### Calculated maximum atomic spin moment and maximum gap near the Fermi level of chromium-doped crystals

Each of the 15 chromium-doped crystals in the table was calculated with PBEsol in the unnamed plane-wave code, and the columns give the resulting maximum atomic spin moment and maximum gap near the Fermi level.

```json
[
  {"crystal": "Al2O3", "crystal structure": "R-3c", "defect": "Cr-doped, cell of 40 atoms", "max. spin moment of an atom (μB)": 2.47, "max. gap near the Fermi level (eV)": 2.6},
  {"crystal": "MgO", "crystal structure": "rock salt", "defect": "Cr-doped, cell of 54 atoms", "max. spin moment of an atom (μB)": 3.21, "max. gap near the Fermi level (eV)": 2.4},
  {"crystal": "HfO2", "crystal structure": "P4_2/nmc", "defect": "Cr-doped, cell of 24 atoms", "max. spin moment of an atom (μB)": 1.65, "max. gap near the Fermi level (eV)": 1.6},
  {"crystal": "Ta2O5", "crystal structure": "Cmmm", "defect": "Cr-doped, cell of 28 atoms", "max. spin moment of an atom (μB)": 0.83, "max. gap near the Fermi level (eV)": 0.9},
  {"crystal": "ZnS", "crystal structure": "zinc blende", "defect": "Cr-doped, cell of 32 atoms", "max. spin moment of an atom (μB)": 3.26, "max. gap near the Fermi level (eV)": 0.9},
  {"crystal": "MnH4Cl2O2", "crystal structure": "C2/m", "defect": "Cr-doped, cell of 36 atoms", "max. spin moment of an atom (μB)": 4.03, "max. gap near the Fermi level (eV)": 0.8},
  {"crystal": "PbTiO3", "crystal structure": "P4mm", "defect": "Cr-doped, cell of 40 atoms", "max. spin moment of an atom (μB)": 1.56, "max. gap near the Fermi level (eV)": 0.7},
  {"crystal": "SiC", "crystal structure": "P6_3mc", "defect": "Cr-doped, cell of 48 atoms", "max. spin moment of an atom (μB)": 1.69, "max. gap near the Fermi level (eV)": 0.7},
  {"crystal": "ZnTe", "crystal structure": "zinc blende", "defect": "Cr-doped, cell of 32 atoms", "max. spin moment of an atom (μB)": 3.61, "max. gap near the Fermi level (eV)": 0.7},
  {"crystal": "BiFeO3", "crystal structure": "R3c", "defect": "Cr-doped, cell of 40 atoms", "max. spin moment of an atom (μB)": 3.52, "max. gap near the Fermi level (eV)": 0.7},
  {"crystal": "CdS", "crystal structure": "zinc blende", "defect": "Cr-doped, cell of 32 atoms", "max. spin moment of an atom (μB)": 3.23, "max. gap near the Fermi level (eV)": 0.6},
  {"crystal": "GeNi2O4", "crystal structure": "spinel", "defect": "Cr-doped, cell of 28 atoms", "max. spin moment of an atom (μB)": 2.47, "max. gap near the Fermi level (eV)": 0.5},
  {"crystal": "MgMn4O6", "crystal structure": "P-1", "defect": "Cr-doped, cell of 33 atoms", "max. spin moment of an atom (μB)": 3.60, "max. gap near the Fermi level (eV)": 0.4},
  {"crystal": "ZnSnP2", "crystal structure": "I-42d", "defect": "Cr-doped, cell of 32 atoms", "max. spin moment of an atom (μB)": 1.94, "max. gap near the Fermi level (eV)": 0.3},
  {"crystal": "Si", "crystal structure": "diamond", "defect": "Cr-doped, cell of 54 atoms", "max. spin moment of an atom (μB)": 2.16, "max. gap near the Fermi level (eV)": 0.2}
]
```

In this table, maximum atomic spin moment and maximum gap near the Fermi level show no clear relation.